The table lists the band gaps of 6 crystals of space group P-6m2 that contain oxygen, which we calculate with revPBE in SIESTA 5.4.2. The crystal structures come from an earlier relaxation with PBEsol. The formula alone gives the mean atomic mass, so this column is not a calculated result.

| crystal | band gap (eV) | mean atomic mass (u) |
|---|---|---|
| In2AgAuO4 | 0.0 | 74.8 |
| Y2AgAuO4 | 2.5 | 68.3 |
| Ga2AgAuO4 | 0.0 | 63.5 |
| La2MoN2O2 | 0.0 | 62.0 |
| Sc2AgAuO4 | 1.7 | 57.3 |
| Sc2ZnSnO6 | 0.5 | 37.0 |

No clear tendency connects mean atomic mass and band gap in the table. revPBE tends to underestimate band gaps compared with measurement.